Here are calculated values for 8 crystals of space group P6_3/mmc that contain carbon, covering density of states near the Fermi level, phonon-limited resistivity at 300 K and lattice parameter a, obtained with PBEsol using the unnamed plane-wave code.

```
crystal,DOS within 0.2 eV of the Fermi level (states/eV per atom),resistivity from phonons at 300 K (μΩ cm),a (Å)
Ti2AlC,0.34,11.28,3.0376
Ti2GaC,0.33,13.54,3.0444
Zr2HfC,0.53,27.18,3.2464
V2GaC,0.56,18.22,2.9007
V2GeC,0.66,22.70,2.9688
Ti2InC,0.31,11.66,3.1075
V2AlC,0.55,16.64,2.8793
Nb2AlC,0.40,16.22,3.0910
```

On the whole, a higher phonon-limited resistivity at 300 K goes along with a higher density of states near the Fermi level in this set. One pair that goes against the trend is Zr2HfC and V2GaC. The phonon-limited resistivity at 300 K is 27.18 μΩ cm for Zr2HfC and 18.22 μΩ cm for V2GaC, while the density of states near the Fermi level is 0.53 states/eV per atom and 0.56 states/eV per atom, so the density of states near the Fermi level of Zr2HfC is lower despite its higher phonon-limited resistivity at 300 K. The series Ti2AlC 11.28 μΩ cm, Ti2GaC 13.54 μΩ cm, Ti2InC 11.66 μΩ cm changes only one element, moving down a group, but the phonon-limited resistivity at 300 K does not follow a single direction. Splitting the table, the 3 crystals that contain titanium come to a mean phonon-limited resistivity at 300 K of 12.16 μΩ cm, and the others to 20.19 μΩ cm.